For 10 crystals that contain nitrogen I calculated the density, band gap and volume per atom with LDA, using CP2K 2026.2, and the following table sets out the results. Unlike the other values, the mean atomic mass follows from the chemical formula and not from the calculations. Calculations of this kind leave open whether each of these crystals can be made. A few exist only on paper.

```
crystal    structure  density (g/cm³)  band gap (eV)  mean atomic mass (u)  volume per atom (Å³)
Sb4IN           P3m1              6.9            0.0                   105                 25.37
AlInSn4N2      P-6m2              6.9            0.0                    81                 19.28
ZrIN            Pmmn              5.5            1.1                    77                 23.23
GaIn3AsN3         Pm              6.6            0.0                    66                 16.71
GaIn4N5         Imm2              6.9            0.0                    60                 14.40
YScIn2N4        P2/m              7.0            1.8                    52                 12.38
TiN         P6_3/mmc              4.8            0.0                    31                 10.68
GaAl3N4           Pm              4.1            3.8                    26                 10.42
ScAlN2           R3m              3.5            2.9                    25                 12.02
BSi2N           Pmm2              3.2            0.0                    20                 10.65
```

If we sort the table by volume per atom, GaAl3N4 comes at one end with 10.42 Å³ and Sb4IN at the other with 25.37 Å³. As a rough rule, the larger the volume per atom, the higher the mean atomic mass, with some exceptions. Compare ZrIN and AlInSn4N2. The volume per atom is 23.23 Å³ for ZrIN and 19.28 Å³ for AlInSn4N2, the mean atomic mass 77 u and 81 u. Here the crystal with the larger volume per atom has the lower mean atomic mass, contrary to the trend.